What follows is a table of work function and density of states near the Fermi level for 6 films that contain tantalum, computed with optB88-vdW in SIESTA. All calculations start from structures already relaxed with r2SCAN.

| crystal | crystal structure | film | work function (eV) | DOS within 0.2 eV of the Fermi level (states/eV per atom) |
|---|---|---|---|---|
| TaAlCu2(110) | P4/mmm | 10.1 Å | 4.321 | 0.61 |
| TaMoN(101) | P4/nmm | 5.7 Å | 4.300 | 0.76 |
| TiTaC(11-20) | P3m1 | 7.6 Å | 3.091 | 0.76 |
| Ta2NbC3(10-10) | P-3m1 | 8.2 Å | 4.125 | 0.35 |
| Ta8Co(110) | I4/mmm | 20.3 Å | 4.505 | 0.94 |
| Ta3WMo2(110) | P4/mmm | 9.0 Å | 4.359 | 0.86 |

Of all entries, Ta8Co(110) shows the highest density of states near the Fermi level, 0.94 states/eV per atom, and Ta2NbC3(10-10) the lowest, 0.35 states/eV per atom. By and large, the density of states near the Fermi level is higher for crystals whose work function is larger. Compare TaAlCu2(110) with TiTaC(11-20): TaAlCu2(110) has the larger work function, 4.321 eV against 3.091 eV, while its density of states near the Fermi level of 0.61 states/eV per atom is lower than the 0.76 states/eV per atom of TiTaC(11-20).